### Data brief on crystals of space group P3m1 that contain selenium: band gaps

This brief covers 13 crystals of space group P3m1 that contain selenium. The band gaps in the table come from my RPBE calculations in GPAW 26.7.0. I used structures that had already been relaxed with PBE. The mean atomic mass needs no calculation. It is fixed by the formula.

| crystal | mean atomic mass (u) | band gap (eV) |
|---|---|---|
| Mg5PbTe5Se | 87 | 1.600 |
| Cd4Te3Se | 114 | 0.466 |
| Ge2SnTe2Se | 100 | 0.613 |
| Ca3SiSe | 45 | 0.900 |
| SiPb3Se | 146 | 0.000 |
| Ge8Sn4Te8Se3S | 98 | 0.560 |
| Zn2SeS | 60 | 1.559 |
| Li3LaSeC | 42 | 1.685 |
| Sr3SiSe | 74 | 0.669 |
| HgCdSe2 | 118 | 0.000 |
| Ba3SiSe | 104 | 0.474 |
| Zn2Cd4Se3S3 | 76 | 0.757 |
| Mn5PbTe5Se | 100 | 0.000 |

I see a steady fall of the band gap in the series Ca3SiSe 0.900 eV, Sr3SiSe 0.669 eV, Ba3SiSe 0.474 eV, where one element moves down its group. The mean atomic mass and the band gap tend to move in opposite directions in this table. Mg5PbTe5Se and Ca3SiSe do not fit the tendency. With 87 u against 45 u, Mg5PbTe5Se has the higher mean atomic mass, while its band gap of 1.600 eV is larger than the 0.900 eV of Ca3SiSe. A second exception: Cd4Te3Se has the higher mean atomic mass (114 u against 100 u for Mn5PbTe5Se), yet its band gap is larger (0.466 eV against 0.000 eV).